Below are the volume per atom and formation energy of 9 crystals of space group Imm2 that contain germanium. They were calculated with PBE. The program was GPAW. The formula of each crystal gives its mean atomic mass. No calculation is involved in that value.

| crystal | volume per atom (Å³) | mean atomic mass (u) | formation energy (eV/atom) |
|---|---|---|---|
| Si5Ge | 21.0 | 35.5 | 0.01 |
| Si3Ge2C | 17.4 | 40.3 | 0.18 |
| SiGe5 | 23.3 | 65.2 | 0.01 |
| SiGe9 | 23.6 | 68.2 | 0.01 |
| Ge9Sn | 25.1 | 77.2 | 0.02 |
| GeAs2Te2S2 | 25.6 | 77.4 | 0.03 |
| Sc2GeTe2Se2 | 26.5 | 82.2 | −0.98 |
| GeSb2Te2S2 | 29.0 | 90.8 | −0.07 |
| GeBi2Te2S2 | 30.9 | 115.7 | −0.14 |

Where the mean atomic mass is higher, the volume per atom is usually larger too. Si3Ge2C and Si5Ge go against this tendency. The mean atomic mass of Si3Ge2C is higher, at 40.3 u against 35.5 u. Yet its volume per atom is smaller, at 17.4 Å³ against 21.0 Å³. GeBi2Te2S2 has the largest volume per atom in the table, at 30.9 Å³. Si3Ge2C has the smallest, at 17.4 Å³. In the series GeAs2Te2S2 25.6 Å³, GeSb2Te2S2 29.0 Å³, GeBi2Te2S2 30.9 Å³, one element is replaced by the next one down its group. The volume per atom increases with each step. The mean volume per atom is 21.3 Å³ for the 4 crystals that contain silicon. It is 27.4 Å³ for all other crystals.